Using the unnamed code and r2SCAN+rVV10, the maximum atomic spin moment and maximum shift of a host atom were calculated for 14 point defects in crystals that contain oxygen. The results are tabulated below.

```
crystal    crystal structure                                      defect  max. spin moment of an atom (μB)  max. shift of a host atom (Å)
MgMnTeO6                P312           Te interstitial, cell of 28 atoms                              2.35                           2.09
HfTi3O8                 Immm  Ti vacancy (site 1 of 2), cell of 35 atoms                              0.30                           0.58
Y2ScAlO6                  R3   Y vacancy (site 2 of 2), cell of 39 atoms                              0.58                           0.34
LiBiO3                   R-3                Bi vacancy, cell of 39 atoms                              0.75                           0.30
YTaO4                   P2/c                 Y vacancy, cell of 23 atoms                              0.54                           0.28
Cd2SiGeO6                 R3         Cd-on-Ge antisite, cell of 40 atoms                              0.22                           0.28
MnO                     R-3m                Mn vacancy, cell of 27 atoms                              4.18                           0.25
Y2Mn2O7                Fd-3m                 Y vacancy, cell of 43 atoms                              2.57                           0.25
La2AlFeO6                R-3                Al vacancy, cell of 39 atoms                              3.94                           0.24
MgNiO3                   R-3                Ni vacancy, cell of 39 atoms                              0.69                           0.21
ZrHfO4                I4_1/a                Hf vacancy, cell of 23 atoms                              0.74                           0.21
Mg6NiO8                Fm-3m   O vacancy (6-fold site), cell of 59 atoms                              0.52                           0.15
LaOF                    R-3m           Cu interstitial, cell of 25 atoms                              0.22                           0.08
CrFeO3                   R-3         Fe-on-Cr antisite, cell of 40 atoms                              3.77                           0.03
```

The maximum shifts of a host atom and maximum atomic spin moments listed here do not follow each other in any evident way. The maximum shift of a host atom is largest for the Te interstitial in MgMnTeO6 and smallest for the Fe-on-Cr antisite in CrFeO3, with values of 2.09 Å and 0.03 Å respectively.